# Formation energy and volume per atom for a set of crystals that contain hafnium

I calculated the formation energy and volume per atom of 9 crystals that contain hafnium with LDA in GPAW, and the results are in the table below.

| crystal | structure | formation energy (eV/atom) | volume per atom (Å³) |
|---|---|---|---|
| ZrHfIn | Ima2 | -0.1683 | 21.210 |
| Hf4AlGeC2 | P-6m2 | -0.8260 | 15.567 |
| HfTi3Si4 | Pmmm | -0.5820 | 14.543 |
| ZrHfPb2O6 | P4/mmm | -2.7740 | 13.665 |
| ZrHfCN | P3m1 | -1.4435 | 11.780 |
| HfNb2N3 | I4/mmm | -1.6839 | 10.579 |
| ZrHf2NbO8 | Pmm2 | -3.5909 | 10.441 |
| HfSiGeSnO8 | P-1 | -2.6287 | 10.210 |
| HfTi2N3 | I4/mmm | -2.1193 | 9.930 |

There is a general tendency for the volume per atom and the formation energy to rise together, though not in every case. ZrHfPb2O6 and HfNb2N3 go against this. The volume per atom of ZrHfPb2O6 is larger (13.665 Å³ against 10.579 Å³), but its formation energy is lower than that of HfNb2N3 (-2.7740 eV/atom against -1.6839 eV/atom). The same happens with ZrHf2NbO8 and HfTi2N3. Although ZrHf2NbO8 has a larger volume per atom than HfTi2N3 (10.441 Å³ versus 9.930 Å³), it has a formation energy of -3.5909 eV/atom, which is lower than the -2.1193 eV/atom found for HfTi2N3.

As a rule, LDA underestimates volumes slightly compared with measurements, and the densities come out slightly too high as a result. Keep in mind that these calculations say nothing about whether each crystal can actually be made. Some of them are known only on paper.